**Table of electron mean free path at 300 K, volume per atom and Debye temperature for crystals with the fcc structure**

Below are the calculated electron mean free path at 300 K, volume per atom and Debye temperature of 9 crystals with the fcc structure. All values come from PBEsol calculations in the unnamed code.

| crystal | electron mean free path at 300 K (nm) | volume per atom (Å³) | elastic Debye temperature (K) |
|---|---|---|---|
| Rh | 8.45 | 13.5 | 517 |
| Ir | 9.13 | 14.1 | 449 |
| Pd | 7.58 | 14.5 | 288 |
| Re | 4.44 | 14.6 | 419 |
| Ti | 1.63 | 16.7 | 365 |
| Au | 35.98 | 17.0 | 146 |
| Hf | 2.37 | 21.6 | 224 |
| Zr | 1.96 | 22.2 | 260 |
| Ca | 15.81 | 40.6 | 217 |

The longest electron mean free path at 300 K belongs to Au (35.98 nm). The shortest belongs to Ti (1.63 nm). For these crystals, the Debye temperature and the electron mean free path at 300 K appear unrelated.